### Crystals that contain nickel, calculated density and mean nearest-neighbour distance

The table lists density and mean nearest-neighbour distance for 9 crystals that contain nickel, calculated with PBEsol in VASP. The column of mean atomic mass follows directly from each formula.

```
crystal                mean atomic mass (u)  density (g/cm³)  mean nearest-neighbour distance (Å)
CoNi4Pd5 (P-6m2)                      82.58             10.8                               2.5882
TbYNi4 (F-43m)                        80.43              9.1                               2.6333
Ni6SiGe (P4/mmm)                      56.61              8.8                               2.4473
In3Ni (Cu3Au type)                   100.79              8.6                               3.0245
In3Ni6Cu2Ag (P-6m2)                   77.63              8.4                               2.5043
NiSiGe (half-Heusler)                 53.14              6.2                               2.3983
Ni3Si5As (P3m1)                       43.49              5.3                               2.3251
Al10Ni3PtRh (Pm)                      49.59              5.2                               2.4518
Al5Ni3 (P4/mmm)                       38.87              5.1                               2.5333
```

- By and large, the crystals with the higher density are also those with the higher mean atomic mass.
- TbYNi4 and In3Ni break the pattern. The density of TbYNi4 is higher (9.1 g/cm³ against 8.6 g/cm³), but its mean atomic mass is lower (80.43 u against 100.79 u).
- Although its atoms are heavier, In3Ni is less dense than TbYNi4. They take up more room, 19.56 Å³ per atom compared with 14.60 Å³, and since density is mean atomic mass over volume per atom, this decides it.
- Of all entries, CoNi4Pd5 has the highest density (10.8 g/cm³) and Al5Ni3 the lowest (5.1 g/cm³).